The following table gathers calculated values of the static permittivity and longitudinal speed of sound for 8 crystals of space group R-3m. All of them come from PBE calculations carried out in Quantum ESPRESSO 7.5.

```
crystal	static relative permittivity	longitudinal speed of sound (km/s)
NaHF2	4.69	4.7
Li4SeS	8.09	5.8
NaAlO2	8.52	8.6
Na2HCl	10.42	4.6
LiAlO2	12.83	9.1
NaScF4	18.12	5.6
MgGeN2	24.42	8.4
Sr2NF	26.48	4.7
```

Of the crystals in the table, Sr2NF has the highest static permittivity, at 26.48, and NaHF2 the lowest, at 4.69. The longitudinal speed of sound does not follow the static permittivity in any recognisable way across this set. Averaged over the 4 crystals that contain sodium, the static permittivity is 10.44, compared with 17.96 for the remaining ones.